The following table gives calculated minimum direct gap, mean nearest-neighbour distance and ionisation energy for 15 films with (11-20) faces. The calculations used PBEsol and were carried out with VASP 6.6.1.

\begin{tabular}{lrrrrr}
\hline
crystal & crystal structure & film & minimum direct gap (eV) & mean nearest-neighbour distance (Å) & ionisation energy (eV) \\
\hline
AlN(11-20) & P6\_3/mmc & 6.6 Å & 2.09 & 1.881 & 4.97 \\
InAgS2(11-20) & P3m1 & 6.1 Å & 1.18 & 2.425 & 5.48 \\
GaAlN2(11-20) & – & 8 Å, Al at the surface & 2.14 & 1.861 & 5.75 \\
GaAl3N4(11-20) & P3m1 & 6.3 Å & 2.48 & 1.833 & 5.87 \\
MgPbSeS(11-20) & P-6m2 & 5.9 Å & 0.48 & 2.635 & 4.91 \\
Zn2TeS(11-20) & R3m & 4.0 Å & 2.65 & 2.329 & 5.73 \\
AlBN2(11-20) & P3m1 & 7.1 Å & 2.50 & 1.592 & 5.01 \\
AlGaInP3(11-20) & P3m1 & 7.9 Å & 1.54 & 2.366 & 5.46 \\
Sn2PbTe2Se(11-20) & P3m1 & 4.4 Å & 1.04 & 2.846 & 4.64 \\
ScAlO3(11-20) & R3m & 8.0 Å & 3.96 & 1.871 & 6.38 \\
Al5As2P3(11-20) & R3m & 7.9 Å & 1.36 & 2.367 & 5.59 \\
NaInS2(11-20) & R-3m & 7.6 Å & 2.28 & 2.561 & 5.69 \\
In5Sb3As2(11-20) & R3m & 4.5 Å & 1.41 & 2.690 & 4.92 \\
GaInAs2(11-20) & R3m & 8.3 Å & 1.01 & 2.488 & 4.96 \\
YScIn2N4(11-20) & R-3m & 6.7 Å & 0.28 & 2.166 & 4.06 \\
\hline
\end{tabular}

The minimum direct gap and the ionisation energy broadly increase together: where the minimum direct gap is larger, the ionisation energy is usually higher. The tendency does not hold for AlN(11-20) and InAgS2(11-20). Although the minimum direct gap of AlN(11-20) is larger (2.09 eV compared with 1.18 eV), its ionisation energy, 4.97 eV, is lower than that of InAgS2(11-20), 5.48 eV. AlBN2(11-20) and GaAlN2(11-20) also do not follow the tendency. The minimum direct gap of AlBN2(11-20) is 2.50 eV and that of GaAlN2(11-20) is 2.14 eV, so AlBN2(11-20) has the larger minimum direct gap. Its ionisation energy, however, is 5.01 eV, which is lower than the 5.75 eV of GaAlN2(11-20).